### Calculated band gaps for crystals that contain sulfur

Calculations with PBE+D3(BJ) in Quantum ESPRESSO 7.5 give the band gaps of the 13 crystals that contain sulfur shown in the table. The crystal structures were relaxed beforehand with r2SCAN. The mean atomic mass is not a result of the calculations. It follows directly from the chemical formula.

| crystal | band gap (eV) | mean atomic mass (u) |
|---|---|---|
| MgHg3S4 (Pm) | 0.25 | 94.3 |
| CdHgS2 (Pmn2_1) | 0.24 | 94.3 |
| Ag3Bi2SbS6 (P-3m1) | 0.22 | 88.0 |
| ZnCd2HgS4 (P3m1) | 0.64 | 77.4 |
| NaBiS2 (I4_1/amd) | 0.87 | 74.0 |
| CdZnS2 (Cm) | 1.55 | 60.5 |
| CdZnS2 (R3m) | 1.32 | 60.5 |
| CdZnS2 (P-4m2) | 1.42 | 60.5 |
| Mg3Zn3Se5S (Cm) | 1.73 | 58.0 |
| Ag2SbPS6 (Cm) | 0.85 | 56.1 |
| AgPS3 (C2/m) | 1.33 | 47.0 |
| Mg2SeS (P4/mmm) | 2.17 | 39.9 |
| MgS (rock salt) | 2.80 | 28.2 |

In general, the higher the mean atomic mass, the smaller the band gap, although the trend is not strict. The trend does not hold for every pair. CdZnS2 (Cm) has the higher mean atomic mass (60.5 u against 56.1 u), yet its band gap is larger than that of Ag2SbPS6 (1.55 eV against 0.85 eV). At one end of the band gap range stands MgS with 2.80 eV. At the other end stands Ag3Bi2SbS6 with 0.22 eV. Of the crystals in the table, 3 contain mercury. Their mean band gap is 0.38 eV, against 1.43 eV for the others. It is known that PBE+D3(BJ) usually gives band gaps smaller than those measured. These results say nothing about whether each crystal can be made, and some of the crystals are known only from calculations.